**Calculated mean nearest-neighbour distance, minimum direct gap, maximum zone-centre phonon frequency without LO shift and density of crystals with the rock-salt structure**

We start from a table of 6 crystals with the rock-salt structure. For each one it gives the mean nearest-neighbour distance, minimum direct gap, maximum zone-centre phonon frequency without LO shift and density, as calculated with r2SCAN+rVV10 in VASP.

```
crystal  mean nearest-neighbour distance (Å)  minimum direct gap (eV)  max. phonon at Γ, no LO shift (cm⁻¹)  density (g/cm³)
RbI                                    3.659                    4.414                                  81.7              3.6
KI                                     3.507                    4.566                                 110.2              3.2
PbTe                                   3.246                    1.026                                  41.4              8.1
KCl                                    3.117                    5.821                                 157.9              2.0
MgSe                                   2.725                    3.469                                 190.1              4.2
ScN                                    2.250                    1.274                                 314.3              4.3
```

- Looking down the mean nearest-neighbour distance column, the largest value belongs to RbI (3.659 Å) and the smallest to ScN (2.250 Å).
- If we order the crystals by maximum zone-centre phonon frequency without LO shift, the mean nearest-neighbour distance mostly falls along the list.
- Not every pair follows this. Although RbI has a higher maximum zone-centre phonon frequency without LO shift than PbTe (81.7 cm⁻¹ against 41.4 cm⁻¹), its mean nearest-neighbour distance is larger (3.659 Å against 3.246 Å).